## Maximum gap near the Fermi level and maximum shift of a host atom of scandium interstitials

Listed below are the maximum gap near the Fermi level and maximum shift of a host atom of 7 scandium interstitials, as calculated with PBE in VASP.

| crystal | crystal structure | defect | max. gap near the Fermi level (eV) | max. shift of a host atom (Å) |
|---|---|---|---|---|
| Sc2GaInO6 | R3 | Sc interstitial, cell of 41 atoms | 2.587 | 0.6 |
| ScAlN2 | P3m1 | Sc interstitial, cell of 37 atoms | 1.225 | 1.4 |
| ScIn3O6 | R3 | Sc interstitial, cell of 31 atoms | 0.727 | 0.7 |
| ScTaPb2O6 | Amm2 | Sc interstitial, cell of 31 atoms | 1.013 | 2.6 |
| ScAl2InN4 | Pm | Sc interstitial, cell of 33 atoms | 1.057 | 0.9 |
| Sc2ZnS4 | spinel | Sc interstitial, cell of 29 atoms | 0.454 | 0.4 |
| ScAlMgO4 | R3m | Sc interstitial, +0.5% biaxial strain in the (0001) plane, cell of 29 atoms | 3.972 | 0.4 |

Looking at the maximum gap near the Fermi level column, the values range from 0.454 eV for the Sc interstitial in Sc2ZnS4 up to 3.972 eV for the Sc interstitial in ScAlMgO4. There is no clear connection between the maximum gap near the Fermi level and the maximum shift of a host atom of these crystals.